# Calculated change in volume per atom, distance to the site's neighbours and substitution energy for boron-doped crystals

The table lists the change in volume per atom, distance to the site's neighbours and substitution energy of 9 boron-doped crystals, calculated with PBE in VASP 6.6.1.

\begin{tabular}{lrrrrr}
\hline
crystal & crystal structure & defect & change in volume (\%) & mean distance to neighbours (Å) & substitution energy (eV) \\
\hline
Ca2Si3C & R32 & B-doped, cell of 24 atoms & 0.971 & 2.089 & -1.16 \\
CaN2 & I4/mmm & B-doped, cell of 24 atoms & 2.432 & 1.303 & -0.11 \\
WSiC2 & P6\_3mc & B-doped, cell of 32 atoms & 0.727 & 2.103 & 0.47 \\
Nb2C & CdI2 type & B-doped, cell of 27 atoms & 0.493 & 2.235 & 0.69 \\
Si7Ge & R3m & B-doped, cell of 32 atoms & -2.836 & 2.105 & 0.88 \\
Si2SnC3 & Imm2 & B-doped, cell of 30 atoms & 1.138 & 1.945 & 1.22 \\
Ir2P & antifluorite & B-doped, cell of 24 atoms & -1.490 & 2.364 & 1.65 \\
Al2Cu & CdI2 type & B-doped, cell of 27 atoms & -1.854 & 2.764 & 2.20 \\
ZrHfSi2O8 & I-4 & B-doped, cell of 24 atoms & -2.264 & 1.524 & 4.05 \\
\hline
\end{tabular}

As a rule, a higher substitution energy goes with a smaller change in volume per atom in this table. Compare B-doped Si2SnC3 and B-doped WSiC2: the substitution energy is 1.22 eV against 0.47 eV, the change in volume per atom 1.138 % against 0.727 %, so B-doped Si2SnC3 combines a higher substitution energy with a change in volume per atom that is larger.

Mean substitution energy: 0.30 eV for the 4 crystals that contain carbon, 1.73 eV for the rest. B-doped ZrHfSi2O8 has the highest substitution energy in the table (4.05 eV), and B-doped Ca2Si3C has the lowest (-1.16 eV).

The pure elements serve as the reservoir for exchanged atoms, and every defect is neutral.